# Computed volume per atom and effective electron mass across crystals of three elements

The table lists volume per atom and effective electron mass for 13 crystals of three elements. All values were obtained from HSE06+D3 calculations in VASP.

| crystal | structure | volume per atom (Å³) | electron mass (mₑ) |
|---|---|---|---|
| As2Te2S | R-3m | 25.000 | 0.1 |
| InGeTe3 | R-3 | 32.098 | 0.1 |
| SiBiTe3 | R-3 | 33.700 | 0.1 |
| InSbS | Pm | 31.430 | 0.3 |
| BaPb3O4 | Pm | 19.526 | 0.4 |
| AgCN | P6mm | 20.071 | 0.4 |
| GaBN2 | P-6m2 | 13.351 | 0.8 |
| AsOF | Cc | 17.384 | 0.8 |
| Ba3PbO4 | Amm2 | 20.246 | 0.9 |
| H7C11N | P2_1/c | 9.288 | 1.5 |
| C4S3Cl4 | P-1 | 22.631 | 1.7 |
| H4SeC7 | Pbca | 11.876 | 2.7 |
| H6C8S | P2_1 | 10.603 | 6.3 |

- The 3 crystals that contain hydrogen have a mean effective electron mass of 3.5 mₑ, the others 0.6 mₑ.
- A larger volume per atom mostly goes with a smaller effective electron mass, though not in every case.
- This does not hold for C4S3Cl4 and GaBN2: C4S3Cl4 has the larger volume per atom (22.631 Å³ against 13.351 Å³), but its effective electron mass is larger (1.7 mₑ against 0.8 mₑ).